Listed here are 16 titanium vacancies in crystals that contain nitrogen with their defect formation energy, outward shift of the neighbours and maximum shift of a host atom. All values were calculated with PET-OMAD-S in UPET 0.3.1.

| crystal | crystal structure | defect | defect formation energy (eV) | mean outward shift of neighbours (Å) | max. shift of a host atom (Å) |
|---|---|---|---|---|---|
| Ti4BS2N | P-3m1 | Ti vacancy (6-fold site), cell of 31 atoms | 5.07 | −0.044 | 0.067 |
| TiN | rock salt | Ti vacancy, cell of 31 atoms | −0.30 | 0.035 | 0.063 |
| HfTi4N4 | I4/m | Ti vacancy, cell of 35 atoms | 3.95 | 0.052 | 0.094 |
| Ti3CN2 | P-3m1 | Ti vacancy (next to 3 C and 3 N), cell of 23 atoms | 5.88 | 0.054 | 0.081 |
| Ti2AlN | Cmcm | Ti vacancy, −0.5% biaxial strain in the (10-10) plane, cell of 31 atoms | 3.56 | 0.054 | 0.069 |
| Ti5CN4 | C2/m | Ti vacancy (next to 1 C and 5 N), cell of 29 atoms | 4.45 | 0.060 | 0.101 |
| Ti2CN | R-3m | Ti vacancy, cell of 27 atoms | 6.28 | 0.062 | 0.090 |
| Ti4Al2CN | P-3m1 | Ti vacancy (next to 3 N), cell of 31 atoms | 3.57 | 0.068 | 0.071 |
| HfTiRuN3 | P3m1 | Ti vacancy, cell of 23 atoms | 2.55 | 0.069 | 0.136 |
| TiMoN2 | P-3m1 | Ti vacancy, cell of 35 atoms | 3.44 | 0.070 | 0.112 |
| ZrTi5N6 | P-3m1 | Ti vacancy (site 1 of 3), cell of 47 atoms | 4.06 | 0.073 | 0.091 |
| TiNb2CN2 | P-3m1 | Ti vacancy, cell of 23 atoms | 3.08 | 0.076 | 0.087 |
| Hf3TiN4 | I4/mmm | Ti vacancy, cell of 31 atoms | 2.16 | 0.086 | 0.087 |
| Ti4CN | Cmmm | Ti vacancy (next to 1 C and 2 N), cell of 23 atoms | 4.02 | 0.087 | 0.128 |
| Hf2Ti2C3N | R-3m | Ti vacancy, cell of 31 atoms | 7.33 | 0.096 | 0.115 |
| Zr2TiN3 | I4/mmm | Ti vacancy, cell of 29 atoms | 2.83 | 0.118 | 0.121 |

Of all entries, the Ti vacancy in Hf2Ti2C3N has the highest defect formation energy (7.33 eV) and the Ti vacancy in TiN the lowest (−0.30 eV). In this set of crystals, the defect formation energy does not follow the outward shift of the neighbours in any clear way. The 7 crystals that contain carbon have a mean defect formation energy of 4.94 eV, while the others average 3.04 eV.